### Calculated density, net spin moment per atom and mean nearest-neighbour distance of crystals that contain nickel

Here you find 7 crystals that contain nickel with their density, net spin moment per atom and mean nearest-neighbour distance, each calculated with PBE in VASP.

```
crystal             density (g/cm³)  net moment per atom (μB)  mean nearest-neighbour distance (Å)
NiH4Cl2O2 (C2/m)              2.429                     0.222                                1.380
ZnCd2NiSe4 (Pm)               5.388                     0.207                                2.483
Mn2Fe3Ni4Pd (P4mm)            8.373                     1.840                                2.533
FeNi (P4mm)                   8.411                     1.588                                2.498
MnFe2Co2Ni7 (Pmmm)            8.602                     1.347                                2.479
MnFe2Co4Ni5 (Pmm2)            8.626                     1.480                                2.494
NiCu (CsCl type)              8.893                     0.099                                2.457
```

Mn2Fe3Ni4Pd has the largest net spin moment per atom in the table, 1.840 μB, and NiCu has the smallest, 0.099 μB. As the mean nearest-neighbour distance rises, the net spin moment per atom tends to rise too. Compare ZnCd2NiSe4 and NiH4Cl2O2: the mean nearest-neighbour distance is 2.483 Å for ZnCd2NiSe4 and 1.380 Å for NiH4Cl2O2, while the net spin moment per atom is 0.207 μB and 0.222 μB. So ZnCd2NiSe4 has the larger mean nearest-neighbour distance but a smaller net spin moment per atom. Averaged over the 4 crystals that contain iron, the net spin moment per atom comes to 1.564 μB. The other crystals give a mean of 0.176 μB. Compare MnFe2Co4Ni5 with NiCu. Their mean nearest-neighbour distances almost match, at 2.494 Å and 2.457 Å, while their net spin moments per atom differ clearly, at 1.480 μB and 0.099 μB.